Maximum zone-centre phonon frequency without LO shift and mean nearest-neighbour distance of crystals of three elements

The table lists maximum zone-centre phonon frequency without LO shift and mean nearest-neighbour distance for 11 crystals of three elements, all calculated with PBE in VASP 6.6.1.

| crystal | structure | max. phonon at Γ, no LO shift (cm⁻¹) | mean nearest-neighbour distance (Å) |
|---|---|---|---|
| TiGeO4 | F-43m | 994.03 | 1.76 |
| RbIO4 | I4_1/a | 809.91 | 2.00 |
| YAl3N4 | P3m1 | 790.99 | 1.94 |
| ZrTiO4 | P2_12_12 | 759.78 | 1.97 |
| MgHfN2 | I-42d | 741.29 | 2.08 |
| MgHfO3 | cubic perovskite | 651.50 | 2.20 |
| HfGeO3 | cubic perovskite | 614.72 | 2.22 |
| NbMnO4 | I-4m2 | 574.96 | 2.00 |
| In2CO | P3m1 | 507.60 | 2.21 |
| La4S5O | Cm | 432.43 | 2.68 |
| BaCd2P2 | P-3m1 | 244.42 | 2.81 |

The highest maximum zone-centre phonon frequency without LO shift in the table is that of TiGeO4 (994.03 cm⁻¹), the lowest that of BaCd2P2 (244.42 cm⁻¹). In crystals whose mean nearest-neighbour distance is larger, the maximum zone-centre phonon frequency without LO shift is mostly lower. Against the trend, MgHfO3 has a maximum zone-centre phonon frequency without LO shift of 651.50 cm⁻¹, higher than the 574.96 cm⁻¹ of NbMnO4, even though its mean nearest-neighbour distance of 2.20 Å is larger than the 2.00 Å of NbMnO4.